### Table of crystals of space group R-3m that contain sulfur with minimum direct gap and lattice parameter a

Here are 8 crystals of space group R-3m that contain sulfur with their minimum direct gap and lattice parameter a. These values come from rVV10 calculations run in the unnamed code. Keep in mind that the mean atomic mass comes from the formula, not from the calculations.

```
crystal     mean atomic mass (u)  minimum direct gap (eV)  a (Å)
Bi2Te2S                      141                    0.145   4.34
InS                           73                    0.328   3.95
Sb2S3                         68                    0.263   3.97
ZrS2                          52                    1.420   3.70
GeSnSb4S8                     67                    0.387   3.98
PbAs2Te2S2                    97                    0.360   4.07
GaS                           51                    1.019   3.66
PbBi2Te2S2                   135                    0.277   4.32
```

- The largest minimum direct gap in the table belongs to ZrS2 (1.420 eV). The smallest belongs to Bi2Te2S (0.145 eV).
- There is a general tendency for the minimum direct gap to be smaller when the mean atomic mass is higher, but it is a tendency, not a strict rule.
- PbAs2Te2S2 and Sb2S3 go against the trend. The mean atomic mass is higher for PbAs2Te2S2 (97 u versus 68 u), but the minimum direct gap of PbAs2Te2S2 (0.360 eV) is larger than that of Sb2S3 (0.263 eV).